This table covers 15 point defects in crystals that contain manganese. For each crystal it gives maximum atomic spin moment and maximum gap near the Fermi level, as calculated with PBEsol in VASP.

\begin{tabular}{lrrrr}
\hline
crystal & crystal structure & defect & max. spin moment of an atom (μB) & max. gap near the Fermi level (eV) \\
\hline
KMnF3 & cubic perovskite & Cs-doped, cell of 40 atoms & 4.48 & 2.4 \\
Rb2MnF4 & I4/mmm & Cu-doped, cell of 28 atoms & 4.48 & 1.9 \\
ZrMnF6 & Fm-3m & Nb-doped, cell of 32 atoms & 4.57 & 1.7 \\
RbMnF3 & cubic perovskite & Cr-doped, cell of 40 atoms & 4.49 & 1.0 \\
MnH4Cl2O2 & C2/m & Cr-doped, cell of 36 atoms & 4.45 & 0.8 \\
MnP2O6 & P-31m & N-doped, cell of 27 atoms & 4.45 & 0.7 \\
Ti2MnSnO6 & R3 & Ti vacancy (3-fold site), cell of 39 atoms & 4.37 & 0.6 \\
Ti2MnNiO6 & R3 & Ga-doped, cell of 40 atoms & 4.19 & 0.5 \\
MnS & R-3m & Se-doped, cell of 28 atoms & 4.04 & 0.3 \\
MgMn4O6 & P-1 & Ru-doped, cell of 33 atoms & 4.12 & 0.3 \\
MnGeP2Se6 & – & Se vacancy, sheet, cell of 29 atoms & 4.16 & 0.3 \\
MnCr2O4 & I4\_1md & Mn-on-Cr antisite, cell of 28 atoms & 4.20 & 0.3 \\
MnCdTeSe & Cm & Sb-doped, cell of 32 atoms & 4.08 & 0.3 \\
Mn3O4 & I4\_1/amd & Fe-doped, cell of 28 atoms & 4.04 & 0.2 \\
MnSnO4 & P2/m & O vacancy (3-fold site), cell of 23 atoms & 2.87 & 0.2 \\
\hline
\end{tabular}

Where the maximum atomic spin moment is larger, the maximum gap near the Fermi level is usually larger too. One exception is Nb-doped ZrMnF6. Its maximum atomic spin moment of 4.57 μB exceeds the 4.48 μB of Cs-doped KMnF3. Its maximum gap near the Fermi level, 1.7 eV, is nevertheless smaller than the 2.4 eV of Cs-doped KMnF3.